# Shear modulus, lattice parameter a and bulk modulus of crystals of space group P-42m that contain sulfur

Using the unnamed code with PBE, we computed the shear modulus, lattice parameter a and bulk modulus of 7 crystals of space group P-42m that contain sulfur. The table gives the values. The column for mean atomic mass came from the formula alone, not from the calculations.

| crystal | shear modulus (GPa) | mean atomic mass (u) | a (Å) | bulk modulus (GPa) |
|---|---|---|---|---|
| In2HgS4 | 16.5 | 80 | 5.65 | 31 |
| LiCuS | 33.7 | 34 | 5.58 | 66 |
| Sc2HgS4 | 10.3 | 60 | 5.76 | 27 |
| Li6WGeS8 | 4.4 | 35 | 6.07 | 9 |
| Li6WSnS8 | 4.4 | 38 | 6.11 | 9 |
| Li6WSiS8 | 4.5 | 32 | 6.06 | 10 |
| Ga2HgS4 | 22.0 | 67 | 5.28 | 43 |

Crystals with a larger lattice parameter a mostly had a lower shear modulus, though not in every case. LiCuS and Ga2HgS4 went against the tendency. The lattice parameter a was larger for LiCuS (5.58 Å) than for Ga2HgS4 (5.28 Å), while the shear modulus of LiCuS (33.7 GPa) was higher than that of Ga2HgS4 (22.0 GPa). Along Li6WSiS8 6.06 Å, Li6WGeS8 6.07 Å, Li6WSnS8 6.11 Å, with one element stepping down its group, each step raised the lattice parameter a.